## Defect formation energy and density of states near the Fermi level of point defects in crystals that contain carbon

The table lists defect formation energy and density of states near the Fermi level for 6 point defects in crystals that contain carbon. All values were calculated with PBE in VASP.

| crystal | crystal structure | defect | defect formation energy (eV) | DOS within 0.4 eV of the Fermi level (states/eV per atom) |
|---|---|---|---|---|
| Ca3VAs2C | P-6m2 | As vacancy, cell of 27 atoms | 0.62 | 0.6 |
| Nb2InC | P6_3/mmc | C-on-In antisite, cell of 32 atoms | 3.07 | 0.5 |
| Hf2Ti2CN3 | Pmm2 | Ti vacancy (next to 2 C and 4 N), cell of 31 atoms | 4.34 | 0.3 |
| ZrHf2CN2 | Imm2 | N-on-C antisite, cell of 30 atoms | −1.28 | 0.3 |
| HfTaNbC3 | P3m1 | Nb vacancy, cell of 23 atoms | 5.63 | 0.3 |
| Ge3C | P3m1 | Ge vacancy (site 2 of 6), cell of 31 atoms | −0.06 | 0.2 |

The defect formation energy of the Nb vacancy in HfTaNbC3 is 5.63 eV, the highest here. The defect formation energy of the N-on-C antisite in ZrHf2CN2 is −1.28 eV, the lowest here. Sorting by defect formation energy does not put the density of states near the Fermi level in any clear order.

The energies listed assume neutral defects and the pure elements as the source and sink of atoms.